**Calculated minimum direct gaps: crystals of space group R3**

The table lists minimum direct gaps for 7 crystals of space group R3, calculated with r2SCAN in GPAW 26.7.0. Structures: relaxed with PBEsol prior to these calculations. Mean atomic masses are taken from the formulas, not from the calculations.

```
crystal,minimum direct gap (eV),mean atomic mass (u)
BaHfFe2O6,1.9,52.35
AlBi3O6,2.7,74.99
LuGa2InO6,3.2,52.52
Al5InN6,3.5,27.81
Si3Ge3N8,3.7,29.59
HfZn2SiO6,4.2,43.33
ScAlO3,5.1,23.99
```

- ScAlO3 has the largest minimum direct gap in the table (5.1 eV), BaHfFe2O6 the smallest (1.9 eV).
- Crystals with a larger minimum direct gap mostly have a lower mean atomic mass.
- Against the tendency: minimum direct gap 4.2 eV for HfZn2SiO6 and 3.5 eV for Al5InN6, mean atomic mass 43.33 u and 27.81 u. The mean atomic mass of HfZn2SiO6 is thus higher despite its larger minimum direct gap.